This entry records minimum direct gaps of 9 crystals that contain gallium. The values were calculated with PBE+D3(BJ), using Quantum ESPRESSO. The crystal structures had been relaxed with PBEsol beforehand. The mean atomic mass came from the formula, not from the calculations.

| crystal | mean atomic mass (u) | minimum direct gap (eV) |
|---|---|---|
| LuAlGa2O6 (Cm) | 44 | 3.0 |
| GaAlP2 (P3m1) | 40 | 1.7 |
| AlGaSbAs (R3m) | 73 | 0.4 |
| GaN (zinc blende) | 42 | 1.8 |
| GaInP2 (P-4m2) | 62 | 1.0 |
| AlGaO3 (C2/m) | 29 | 3.6 |
| Al6GaP7 (R3m) | 32 | 2.2 |
| Al2GaSbP2 (Imm2) | 51 | 0.8 |
| Li2AlGaO4 (C2/m) | 22 | 5.1 |

In most pairs of crystals, the one with the larger minimum direct gap had the lower mean atomic mass. The comparison of LuAlGa2O6 with GaAlP2 ran the other way. With 3.0 eV against 1.7 eV, LuAlGa2O6 had the larger minimum direct gap, yet its mean atomic mass of 44 u was higher than the 40 u of GaAlP2. The 3 crystals that contain oxygen had a mean minimum direct gap of 3.9 eV, the others one of 1.3 eV.